HSE06 calculations in VASP gave the band gaps listed here for 7 crystals that contain zinc. Relaxation of the structures was done earlier with r2SCAN, not with the method used here. Mean atomic masses come from the formulas, not from the calculations.

```
crystal	band gap (eV)	mean atomic mass (u)
MgZn2Se2S (P3m1)	0.769	58
Zn3Se2S (Immm)	0.000	64
ZnAg2SnS4 (Ama2)	1.154	66
Sc2ZnSe4 (spinel)	1.034	67
Zn2TeSe (I-42d)	2.212	84
Zn3BeTe4 (P-43m)	2.741	89
MgZn4Te5 (I-4m2)	2.335	92
```

Of all entries, Zn3BeTe4 has the largest band gap (2.741 eV) and Zn3Se2S the smallest band gap (0.000 eV). Mean atomic mass and band gap mostly rise together: a higher mean atomic mass usually means a larger band gap.

Zn3Se2S and MgZn2Se2S are an exception. With 64 u against 58 u, Zn3Se2S has the higher mean atomic mass, yet its band gap of 0.000 eV is smaller than the 0.769 eV of MgZn2Se2S. The band gap averages 2.429 eV among the 3 crystals that contain tellurium and 0.739 eV among the rest.